## A survey of gap between filled and empty levels and substitution energy in hafnium-doped crystals that contain oxygen

This table gathers the gap between filled and empty levels and substitution energy of 10 hafnium-doped crystals that contain oxygen, all computed at the PBEsol level with Quantum ESPRESSO.

```
crystal    crystal structure                      defect  gap between filled and empty levels (eV)  substitution energy (eV)
TiO2                  P3_121  Hf-doped, cell of 27 atoms                                      3.54                      -0.7
Mg2TiGeO6                 R3  Hf-doped, cell of 40 atoms                                      3.36                      -0.8
ZrTi3O8                   Pm  Hf-doped, cell of 24 atoms                                      2.86                      -0.9
YVO4                I4_1/amd  Hf-doped, cell of 36 atoms                                      0.00                       1.6
LiTaO3                   R3c  Hf-doped, cell of 40 atoms                                      0.00                       1.2
Zr3TiO8                I-42m  Hf-doped, cell of 48 atoms                                      3.41                      -0.3
LiBiO3                   R3c  Hf-doped, cell of 40 atoms                                      0.00                      -6.3
SrTiO3                I4/mcm  Hf-doped, cell of 40 atoms                                      2.15                      -0.8
Ba2TiSnO6              Fm-3m  Hf-doped, cell of 40 atoms                                      2.83                      -5.8
La2Zr2O7               Fd-3m  Hf-doped, cell of 44 atoms                                      3.92                      -0.4
```

In this table, the gap between filled and empty levels and the substitution energy show no clear relation to each other. Of all the entries, Hf-doped YVO4 shows the highest substitution energy and Hf-doped LiBiO3 the lowest: 1.6 eV against -6.3 eV. Although their gaps between filled and empty levels are almost equal (2.86 eV for Hf-doped ZrTi3O8, 2.83 eV for Hf-doped Ba2TiSnO6), the two differ markedly in substitution energy, at -0.9 eV and -5.8 eV.